For 11 crystals that contain barium, the formation energy and elastic constant C11 were calculated with PET-OMat-S in UPET 0.3.1. The values are given below.

| crystal | structure | formation energy (eV/atom) | C11 (GPa) |
|---|---|---|---|
| BaMg4 | I4/mmm | 0.00 | 21 |
| Ba2MgTe3 | P-6 | −1.17 | 35 |
| Ba2NaLiAs2 | P-62m | −0.89 | 39 |
| BaLa3Sb3S | P-6m2 | −1.24 | 45 |
| BaNa2BrN | P4/mmm | −0.70 | 54 |
| BaSi2 | P4_332 | −0.30 | 71 |
| BaAlAg2 | R-3m | −0.26 | 79 |
| BaPb2S3 | P-3m1 | −1.05 | 80 |
| BaCd2P2 | P-3m1 | −0.59 | 96 |
| BaCu2Se2 | I4/mmm | −0.85 | 102 |
| Ba2CaSi6 | P-3m1 | −0.33 | 109 |

Elastic constant C11: maximum for Ba2CaSi6 (109 GPa), minimum for BaMg4 (21 GPa). The formation energy is of no clear help in judging the elastic constant C11 for these crystals.